Mean nearest-neighbour distance and band gap of crystals of space group P-1

The table lists the mean nearest-neighbour distance and band gap of 17 crystals of space group P-1. All values were calculated with PBE in VASP. Band gaps from PBE are usually smaller than measured ones.

| crystal | mean nearest-neighbour distance (Å) | band gap (eV) |
|---|---|---|
| MgAs2H4O8 | 1.3490 | 3.47 |
| CaAs2H4O8 | 1.3653 | 3.77 |
| SrAs2H4O8 | 1.3713 | 3.77 |
| NaZnP2HO7 | 1.5614 | 4.43 |
| BiSbAs2O10 | 1.8010 | 1.09 |
| Li3ScMo2As2O14 | 1.8026 | 2.90 |
| In2AsO5 | 1.8958 | 1.57 |
| HfSiSn2O8 | 1.9135 | 2.27 |
| Ba2NaCu2AgO4 | 2.0668 | 1.51 |
| MnP4 | 2.2156 | 0.42 |
| RuP4 | 2.2229 | 1.08 |
| CoCuAs2P2 | 2.2894 | 0.00 |
| K4SnO4 | 2.3155 | 2.34 |
| ScAlBr4Cl2 | 2.4691 | 2.13 |
| Mo6PbSe4S4 | 2.4876 | 0.00 |
| RbSb2S4 | 2.5389 | 1.35 |
| TiW2MoSi8 | 2.6228 | 0.00 |

In the table, the mean nearest-neighbour distance ranges from 1.3490 Å for MgAs2H4O8 to 2.6228 Å for TiW2MoSi8. So TiW2MoSi8 has the largest mean nearest-neighbour distance and MgAs2H4O8 the smallest mean nearest-neighbour distance. In most cases, a larger band gap goes with a smaller mean nearest-neighbour distance. There may be exceptions. Compare K4SnO4 with BiSbAs2O10. The band gap is larger for K4SnO4 (2.34 eV) than for BiSbAs2O10 (1.09 eV). But the mean nearest-neighbour distance of K4SnO4 (2.3155 Å) is larger than that of BiSbAs2O10 (1.8010 Å). In the series MgAs2H4O8 1.3490 Å, CaAs2H4O8 1.3653 Å, SrAs2H4O8 1.3713 Å, one element moves down its group. The mean nearest-neighbour distance goes up every time.